Each row of the table belongs to one of 14 arsenic-doped crystals that contain tin and shows its change in volume per atom and substitution energy, as SevenNet 0.13.0 calculates them with SevenNet-l3i5.

```
crystal,crystal structure,defect,change in volume (%),substitution energy (eV)
Si3Sn,P-4m2,"As-doped, cell of 32 atoms",-1.685,0.057
SnPbTeS,R3m,"As-doped, cell of 28 atoms",-1.337,0.545
Sn4TeSe2S5,Cm,"As-doped, cell of 24 atoms",-0.984,0.994
SnGeSiC,P3m1,"As-doped, cell of 36 atoms",-0.554,0.495
SnS,Pnma,"As-doped, cell of 32 atoms",-0.018,1.021
Si2Ge3Sn,P3m1,"As-doped, cell of 24 atoms",0.181,0.299
Si4GeSn3,Cm,"As-doped, cell of 32 atoms",0.257,0.452
SiGe2Sn,I-42d,"As-doped, cell of 32 atoms",0.398,0.169
SiGe4Sn,P3m1,"As-doped, cell of 24 atoms",0.409,0.016
Ge3Sn,R3m,"As-doped, cell of 28 atoms",0.443,0.043
SiGeSn2,P3m1,"As-doped, cell of 32 atoms",0.625,0.001
Si4SnC5,P3m1,"As-doped, cell of 40 atoms",2.965,1.015
La3SnO3,C2/m,"As-doped, cell of 28 atoms",3.891,4.504
GeSn3O8,Immm,"As-doped, cell of 24 atoms",10.674,5.561
```

Of all entries, As-doped GeSn3O8 has the largest change in volume per atom, at 10.674 %, and As-doped Si3Sn the smallest change in volume per atom, at -1.685 %. We find no clear pattern between the change in volume per atom and the substitution energy in these crystals.